**Change in volume per atom and distance to the site's neighbours of point defects in crystals that contain caesium: calculated values**

The table lists the change in volume per atom and distance to the site's neighbours of 8 point defects in crystals that contain caesium, calculated with LDA in VASP 6.6.1.

| crystal | crystal structure | defect | change in volume (%) | mean distance to neighbours (Å) |
|---|---|---|---|---|
| CsZnBP2O8 | P-1 | As-doped, cell of 26 atoms | 1.92 | 1.7010 |
| CsPt2Se3 | R-3m | P-doped, cell of 24 atoms | -0.18 | 2.2924 |
| CsAlO2 | Fd-3m | Cl-doped, cell of 32 atoms | 4.69 | 2.3100 |
| Cs2TeCl6 | Fm-3m | Mo-doped, cell of 36 atoms | -1.45 | 2.3600 |
| Cs2TlFeF6 | Fm-3m | Hg-doped, cell of 40 atoms | -1.36 | 2.5377 |
| Cs4BrCl3 | Pmmm | Se-doped, cell of 32 atoms | 0.05 | 3.5312 |
| CsCl | Cmmm | 25% S, −3% biaxial strain in the (110) plane | 0.13 | 3.6255 |
| CsRb3Au4 | P4/mmm | 12.5% Cd | 3.09 | 3.7324 |

The distance to the site's neighbours and the change in volume per atom did not follow each other in any evident way. The change in volume per atom ranged from -1.45 % for Mo-doped Cs2TeCl6 to 4.69 % for Cl-doped CsAlO2. The mean change in volume per atom was -0.42 % among the 3 crystals that contain chlorine and 1.63 % among the others. A close match in distance to the site's neighbours between P-doped CsPt2Se3 (2.2924 Å) and Cl-doped CsAlO2 (2.3100 Å) was not reflected in the change in volume per atom, which was -0.18 % and 4.69 %, respectively.